# Calculated minimum optical phonon frequency, maximum zone-centre phonon frequency without LO shift and density of crystals that contain molybdenum

Each of the 12 crystals that contain molybdenum in this table comes with its minimum optical phonon frequency, maximum zone-centre phonon frequency without LO shift and density, as calculated with PET-OMat-S+D3(BJ) in UPET.

| crystal | structure | min. optical phonon at Γ (cm⁻¹) | max. phonon at Γ, no LO shift (cm⁻¹) | density (g/cm³) |
|---|---|---|---|---|
| WMoTe2Se2 | Pm | 88 | 312.1 | 8.522 |
| WMoTe2Se2 | P-6m2 | 25 | 336.1 | 8.732 |
| WMo2Se6 | Cm | 88 | 336.8 | 7.922 |
| MoTeSe | P-6m2 | 28 | 337.1 | 7.668 |
| WMoTeSe3 | P3m1 | 25 | 341.2 | 8.514 |
| Mo4TeSe7 | Cm | 25 | 345.2 | 7.224 |
| Mo3TeSe4S | Cm | 83 | 398.4 | 6.979 |
| WMoTe2S2 | P3m1 | 31 | 426.1 | 8.118 |
| Mo2TeSe2S | Pm | 27 | 429.1 | 6.958 |
| WMo2Si6 | C222 | 163 | 437.0 | 7.663 |
| WMo3Se3S5 | Pm | 26 | 444.6 | 6.551 |
| RbLaMgMoO6 | F-43m | −170 | 804.1 | 5.820 |

A higher density mostly comes with a lower maximum zone-centre phonon frequency without LO shift. Not every crystal fits. WMoTeSe3 has a density of 8.514 g/cm³ and WMo2Se6 one of 7.922 g/cm³, so the density of WMoTeSe3 is higher. Yet the maximum zone-centre phonon frequency without LO shift of WMoTeSe3 is higher: 341.2 cm⁻¹ against 336.8 cm⁻¹. If you spot a negative phonon frequency in the table, read it as an imaginary frequency. Its presence means the structure is not stable as it stands. Not all of these crystals are necessarily real. Calculations of this kind do not show which ones can be made, and a few exist only on paper.